**Calculated distance to the site's neighbours, substitution energy, density of states near the Fermi level and change in volume per atom of cadmium-doped crystals**

For 12 cadmium-doped crystals, the distance to the site's neighbours, substitution energy, density of states near the Fermi level and change in volume per atom were calculated with r2SCAN using the unnamed plane-wave code, and the results are collected in the following table.

```
crystal   crystal structure                                                                defect  mean distance to neighbours (Å)  substitution energy (eV)  DOS within 0.4 eV of the Fermi level (states/eV per atom)  change in volume (%)
Ti2InC             P6_3/mmc                                            Cd-doped, cell of 32 atoms                             3.08                      0.61                                                        0.4                -0.017
ZrTiInN               P-6m2                                            Cd-doped, cell of 32 atoms                             3.09                      0.31                                                        0.4                -0.020
AlPt2                  Pnma                                            Cd-doped, cell of 24 atoms                             2.77                      2.24                                                        0.4                 1.805
Mg2TaPt3             P4/mmm                                            Cd-doped, cell of 24 atoms                             2.84                      0.91                                                        0.4                 0.983
Ag6Au7                 R-3m                                            Cd-doped, cell of 52 atoms                             3.24                     -0.34                                                        0.2                 0.292
Ti3In              P6_3/mmc                                            Cd-doped, cell of 24 atoms                             2.94                      0.95                                                        1.2                -0.174
Al3Ni                  Cmmm                                            Cd-doped, cell of 32 atoms                             2.77                      1.13                                                        0.4                 1.445
Th3In5                 Cmcm                                            Cd-doped, cell of 32 atoms                             3.26                      0.45                                                        0.5                -0.131
LaCu7O12               Im-3                                            Cd-doped, cell of 40 atoms                             2.17                      0.00                                                        0.4                 3.272
Pd5GeSn              P4/mmm                                            Cd-doped, cell of 28 atoms                             2.85                      0.58                                                        0.2                -0.040
SrAuSi3                I4mm  Cd-doped, +0.75% biaxial strain in the (001) plane, cell of 45 atoms                             2.65                      1.43                                                        0.2                 0.502
Ti2O3                  R-3c                                            Cd-doped, cell of 40 atoms                             2.25                      4.08                                                        0.5                 1.489
```

The values of change in volume per atom span the interval between Cd-doped Ti3In, at -0.174 %, and Cd-doped LaCu7O12, at 3.272 %. A larger change in volume per atom usually goes together with a smaller distance to the site's neighbours in this table. The comparison of Cd-doped Ag6Au7 with Cd-doped Ti3In runs against this pattern. Although Cd-doped Ag6Au7 has a larger change in volume per atom (0.292 % versus -0.174 %), its distance to the site's neighbours of 3.24 Å is larger than that of Cd-doped Ti3In (2.94 Å). The mean change in volume per atom is -0.085 % among the 4 crystals that contain indium and 1.218 % among those that do not. Each defect is taken to be neutral, and its energy is computed for atoms exchanged with the pure elements.